For 11 crystals of three elements, the minimum direct gap and effective electron mass given below were calculated with GLLB-SC using GPAW. All structures were taken after a relaxation with PBEsol. The mean atomic mass needs no calculation beyond the formula itself.

```
crystal            minimum direct gap (eV)  electron mass (mₑ)  mean atomic mass (u)
LiNbO2 (P6_3/mmc)                    2.411               1.828                  33.0
Cs2HgS2 (Pbam)                       4.524               0.699                 106.1
Ca2PBr (R-3m)                        3.473               0.484                  47.8
Sn2SeS3 (Ima2)                       1.625               0.391                  68.8
B3P2N (Imm2)                         1.446               0.360                  18.1
ZrSnS4 (Imma)                        1.313               0.341                  56.4
AlBP2 (R3m)                          1.997               0.339                  24.9
Cd3Br4F2 (I4/mmm)                    3.501               0.313                  77.2
KInTe2 (I4/mcm)                      2.083               0.283                 102.3
GaAlN2 (Cm)                          4.656               0.270                  31.2
GaAlSb2 (R3m)                        0.687               0.050                  85.1
```

LiNbO2 has the largest effective electron mass in the table, 1.828 mₑ, and GaAlSb2 the smallest, 0.050 mₑ. No clear link between minimum direct gap and effective electron mass can be seen in these values.